Phosphorus-doped crystals: change in volume per atom, density of states near the Fermi level and distance to the site's neighbours

Using VASP and r2SCAN, we calculated the change in volume per atom, density of states near the Fermi level and distance to the site's neighbours of 15 phosphorus-doped crystals, and the table that follows lists them for each crystal.

| crystal | crystal structure | defect | change in volume (%) | DOS within 0.4 eV of the Fermi level (states/eV per atom) | mean distance to neighbours (Å) |
|---|---|---|---|---|---|
| TaN | NiAs type | P-doped, cell of 36 atoms | 2.867 | 0.159 | 2.3443 |
| Ge | diamond | P-doped, cell of 32 atoms | 0.194 | 0.191 | 2.4266 |
| PdAs2 | Pa-3 | P-doped, cell of 24 atoms | -0.879 | 0.204 | 2.4235 |
| SrHfB2C2 | P-3m1 | P-doped, cell of 24 atoms | 4.867 | 0.237 | 1.9108 |
| Hf2InC | P6_3/mmc | P-doped, cell of 32 atoms | 2.302 | 0.283 | 2.4262 |
| Ta2C | CdI2 type | P-doped, cell of 27 atoms | 2.700 | 0.285 | 2.3318 |
| Ti2CN | R-3m | P-doped, cell of 28 atoms | 4.233 | 0.318 | 2.3170 |
| ZrN | rock salt | P-doped, cell of 32 atoms | 3.310 | 0.318 | 2.4481 |
| Hf3TiN4 | I4/mmm | P-doped, cell of 32 atoms | 3.480 | 0.354 | 2.4096 |
| TiNb3Al2C2 | P3m1 | P-doped, cell of 32 atoms | 2.592 | 0.389 | 2.3185 |
| Co9S8 | Fm-3m | P-doped, cell of 34 atoms | -0.148 | 0.419 | 2.2169 |
| Hf8N5 | P-4m2 | P-doped, cell of 26 atoms | 3.917 | 0.434 | 2.3991 |
| NiAsSe | P2_13 | P-doped, cell of 24 atoms | -0.903 | 0.482 | 2.3291 |
| Mn2B | I4/mcm | P-doped, cell of 24 atoms | 2.797 | 0.994 | 2.2029 |
| Ti3Sb | Pm-3n | P-doped, cell of 32 atoms | -1.918 | 1.300 | 2.7433 |

As for the density of states near the Fermi level, the two ends of the range are marked by P-doped Ti3Sb with 1.300 states/eV per atom and by P-doped TaN with 0.159 states/eV per atom. If you compare the density of states near the Fermi level with the change in volume per atom, you will not find a consistent pattern in this table.